## Calculated gap between filled and empty levels and defect formation energy of point defects in crystals that contain oxygen

The table lists the gap between filled and empty levels and defect formation energy of 8 point defects in crystals that contain oxygen, all calculated with r2SCAN in VASP.

| crystal | crystal structure | defect | gap between filled and empty levels (eV) | defect formation energy (eV) |
|---|---|---|---|---|
| Ag2ReTcO8 | I-4 | Ag vacancy (site 1 of 2), cell of 23 atoms | 0.000 | 1.9 |
| SrTa2O6 | P4/mmm | Sr vacancy, cell of 35 atoms | 0.000 | 10.0 |
| ZrSn3O8 | Immm | O vacancy (site 3 of 3), cell of 23 atoms | 1.544 | 4.7 |
| Sr3As2O8 | R-3m | O vacancy (3-fold site), cell of 51 atoms | 4.002 | 3.1 |
| InHO2 | Pmn2_1 | H interstitial, cell of 33 atoms | 0.000 | 1.5 |
| K2NbSbO6 | Pmm2 | O vacancy (site 5 of 5), cell of 39 atoms | 0.137 | 3.7 |
| Si3SnO8 | Cmmm | O vacancy (next to 1 O, 2 Si and 1 Sn), cell of 23 atoms | 3.433 | 4.2 |
| BaSi6N8O | Imm2 | Si interstitial, cell of 33 atoms | 1.374 | 5.1 |

No clear relation between the gap between filled and empty levels and the defect formation energy was seen in this table.